The table collects the calculated distance to the site's neighbours and change in volume per atom of 10 tellurium-doped crystals, obtained with PBE as implemented in VASP.

```
crystal      crystal structure                                                             defect  mean distance to neighbours (Å)  change in volume (%)
B2AsN                    P-4m2                                         Te-doped, cell of 32 atoms                            2.151                 2.734
MoP                    WC type                                         Te-doped, cell of 36 atoms                            2.609                 2.213
Cu3Se2                 P-42_1m                                         Te-doped, cell of 30 atoms                            2.612                 1.442
Cs2PtCl6                 Fm-3m                                         Te-doped, cell of 36 atoms                            2.633                 0.839
AlGa2As3                    Pm                                         Te-doped, cell of 24 atoms                            2.723                 3.717
AlGaSbAs                  Pmm2  Te-doped, −3% biaxial strain in the (001) plane, cell of 32 atoms                            2.726                 0.813
Ga2SbAs                   Pmm2                                         Te-doped, cell of 24 atoms                            2.786                 3.670
Al3In2SbAs4                R3m                                         Te-doped, cell of 30 atoms                            2.795                 2.643
GaIn3As4                   R3m                                         Te-doped, cell of 32 atoms                            2.859                 2.459
CsCl                 rock salt                                         Te-doped, cell of 32 atoms                            3.742                 2.610
```

When the crystals are compared by change in volume per atom, no consistent pattern in the distance to the site's neighbours emerges. Despite almost equal changes in volume per atom, 2.643 % for Te-doped Al3In2SbAs4 and 2.610 % for Te-doped CsCl, the two differ markedly in distance to the site's neighbours: 2.795 Å against 3.742 Å.